This table holds 15 films with (001) faces. For each one it gives the surface energy and ionisation energy, as calculated with PBEsol in VASP.

```
crystal	crystal structure	film	surface energy (J/m²)	ionisation energy (eV)
GeSnO4(001)	P2_1/c	4.9 Å	1.3	7.4
TaNO(001)	P2_1/c	5.1 Å	1.7	6.9
Ag2SeO4(001)	Fddd	12.5 Å	0.3	6.3
ZrTiO4(001)	P2/c	10.2 Å	1.1	6.1
MnWO4(001)	P2/c	5.0 Å	0.9	5.8
CsBr(001)	rock salt	14.4 Å	0.1	5.7
La2O3(001)	P-3m1	12.1 Å	0.8	5.6
Co2GeSeS2(001)	P2_1	11.1 Å	0.9	5.1
ZnP2(001)	P4_12_12	13.8 Å	0.6	5.0
OsSe2(001)	Pa-3	11.9 Å	1.4	4.8
TiWO4(001)	P2_1/c	9.8 Å	1.0	4.8
ZrSO(001)	P2_13	11.4 Å	1.5	4.8
ScTaO4(001)	P2_1	15.4 Å	1.8	4.5
KH(001)	rock salt	22.4 Å	0.2	3.8
Cs3HF2(001)	Immm	12.8 Å	0.3	3.2
```

The ionisation energy does not follow the surface energy in any clear way here. GeSnO4(001) has the highest ionisation energy in the table, 7.4 eV. Cs3HF2(001) has the lowest, 3.2 eV. The mean ionisation energy is 5.8 eV for the 9 crystals that contain oxygen, and 4.6 eV for the rest.